## Maximum atomic spin moments of crystals of space group Cm that contain oxygen

The maximum atomic spin moments in the following table were computed in VASP with r2SCAN, for 16 crystals of space group Cm that contain oxygen. The structures used here come from an earlier relaxation with PBE+U, not with the method used for these values. The mean atomic mass in the table is not a result of the calculations. It follows directly from the formula.

| crystal | mean atomic mass (u) | max. spin moment of an atom (μB) |
|---|---|---|
| Li4Ti3Cr5O16 | 24.55 | 2.9 |
| Co2NiPO7 | 29.05 | 2.9 |
| Li4Nb3V5O16 | 29.18 | 2.2 |
| V7FeO12 | 30.22 | 3.6 |
| LiFe11O17 | 30.80 | 4.1 |
| Rb2NiP2O7 | 33.63 | 1.8 |
| Ga2Ni3O6 | 37.41 | 1.6 |
| AlInCo3O6 | 37.69 | 2.6 |
| K4NiSbO5 | 37.89 | 1.8 |
| Mn5Ni2BiO12 | 39.65 | 3.8 |
| GaInCo3O6 | 41.58 | 2.6 |
| SrLa2Co2O7 | 49.61 | 2.3 |
| CsCrSn3O8 | 51.46 | 2.9 |
| V3MnAu4O12 | 59.38 | 4.0 |
| Ba5V2BiO10 | 64.31 | 1.7 |
| Nb2MnPb3O9 | 67.09 | 4.5 |

The maximum atomic spin moment ranges from 1.6 μB for Ga2Ni3O6 to 4.5 μB for Nb2MnPb3O9. Knowing the mean atomic mass of one of these crystals doesn't tell you much about its maximum atomic spin moment. If you separate the 3 crystals that contain manganese from the others, the mean maximum atomic spin moment comes to 4.1 μB for them and 2.5 μB for the rest.

Whether every one of these crystals can be made is not something these calculations can tell us, and a few exist only on paper.